### Calculated work function, band gap and mean nearest-neighbour distance for single layers that contain antimony

We start from 9 single layers that contain antimony. For each of them the table gives the work function, band gap and mean nearest-neighbour distance, calculated at the PBE level with GPAW 26.7.0.

| crystal | work function (eV) | band gap (eV) | mean nearest-neighbour distance (Å) |
|---|---|---|---|
| NiBiSbTe4 | 4.35 | 0.0 | 2.90 |
| FeBiSbTe4 | 4.42 | 0.0 | 2.94 |
| CoSb2Se4 | 4.42 | 0.0 | 2.66 |
| GaSb | 4.52 | 0.0 | 2.79 |
| ZrTiSb2Br2 | 4.65 | 0.0 | 2.72 |
| CoSb2S4 | 4.79 | 0.0 | 2.54 |
| TaSbSe4 | 5.20 | 0.0 | 2.64 |
| NbSbSe4 | 5.31 | 0.0 | 2.64 |
| TaNbSb2S8 | 5.58 | 0.0 | 2.50 |

No crystal in the table exceeds FeBiSbTe4 in mean nearest-neighbour distance (2.94 Å), and none falls below TaNbSb2S8 (2.50 Å). Compare the work function with the mean nearest-neighbour distance: where the first is larger, the second is usually smaller. GaSb and CoSb2Se4 go against this. The work function is larger for GaSb (4.52 eV) than for CoSb2Se4 (4.42 eV), whereas the mean nearest-neighbour distance of GaSb, 2.79 Å, is larger than that of CoSb2Se4, 2.66 Å.